# Calculated band gaps across crystals of space group Pm-3m that contain selenium

Using r2SCAN in GPAW, we calculated the band gaps of 6 crystals of space group Pm-3m that contain selenium, and the results are listed below. For the record, PBE was used to relax the crystal structures before these values were calculated. Unlike the other columns, the mean atomic mass comes straight from the formula rather than from the calculations.

```
crystal  band gap (eV)  mean atomic mass (u)
Y4PSe3           0.000                 77.94
Ag8SeS3          0.000                 86.51
K8SeO3           1.769                 36.65
K8Te3Se          2.439                 64.55
K8SeS3           2.628                 40.66
Li8SeS3          3.571                 19.22
```

There is a general tendency for the band gap to be smaller in crystals whose mean atomic mass is higher. Exceptions exist. For K8Te3Se, the mean atomic mass is 64.55 u and the band gap 2.439 eV, for K8SeO3 they are 36.65 u and 1.769 eV, so the mean atomic mass of K8Te3Se is higher while its band gap is larger.